The following table holds calculated values of the density, formation energy and mean nearest-neighbour distance for 20 crystals that contain bismuth. The calculations were done with PBEsol in VASP 6.6.1. The column with the mean atomic mass is given by the formula alone and is not a calculated result.

| crystal | structure | density (g/cm³) | mean atomic mass (u) | formation energy (eV/atom) | mean nearest-neighbour distance (Å) |
|---|---|---|---|---|---|
| LaAl2BiO6 | P4_2/mcm | 7.70 | 50 | -2.8197 | 2.016 |
| Sc2NbPb4BiO12 | Pmm2 | 8.35 | 71 | -2.0227 | 2.080 |
| Sc3BiO6 | R-3 | 5.83 | 44 | -2.9984 | 2.086 |
| TlBiO3 | Pbcm | 8.94 | 92 | -0.6593 | 2.123 |
| TiBiO3 | cubic perovskite | 8.39 | 61 | -2.1012 | 2.123 |
| KZr2BiO6 | Amm2 | 6.10 | 53 | -2.7058 | 2.137 |
| LiHf2BiO6 | I-42m | 8.68 | 67 | -2.7079 | 2.139 |
| KNb2BiO6 | P4/mmm | 6.66 | 53 | -2.1172 | 2.180 |
| Ga2Cd2BiSbS8 | C2 | 4.54 | 68 | -0.4135 | 2.380 |
| Al2BiP | R3m | 4.76 | 73 | -0.1111 | 2.469 |
| Li3BiSe3 | R3c | 5.08 | 67 | -0.8812 | 2.541 |
| LiBiSe2 | R3m | 5.26 | 93 | -0.5380 | 2.598 |
| NaBeBi | P6_3/mmc | 5.50 | 80 | 0.0044 | 2.762 |
| Lu2Pt2BiSb | R3m | 12.91 | 178 | -1.1216 | 2.785 |
| Ba2Ca2BiAsS | I4mm | 4.80 | 96 | -1.3381 | 2.953 |
| Hg3Bi2 | Pn-3m | 10.13 | 204 | 0.2289 | 3.006 |
| Cs2AgBiI4Br2 | I4/mmm | 5.19 | 125 | -1.1106 | 3.102 |
| K2AgBiSb2 | P-4m2 | 5.35 | 106 | -0.2227 | 3.231 |
| SrBi2 | Cmcm | 8.66 | 169 | -0.6406 | 3.307 |
| CsBi2 | cubic Laves | 8.17 | 184 | -0.3282 | 3.604 |

The formation energy and the mean atomic mass broadly rise together: the crystals with a higher formation energy mostly have a higher mean atomic mass. Against this tendency, Al2BiP has a higher formation energy than Lu2Pt2BiSb (-0.1111 eV/atom against -1.1216 eV/atom) and still a lower mean atomic mass (73 u against 178 u). The formation energy is highest for Hg3Bi2 (0.2289 eV/atom) and lowest for Sc3BiO6 (-2.9984 eV/atom). It should be kept in mind that these calculations do not establish whether every crystal listed can be made. Some are known only on paper.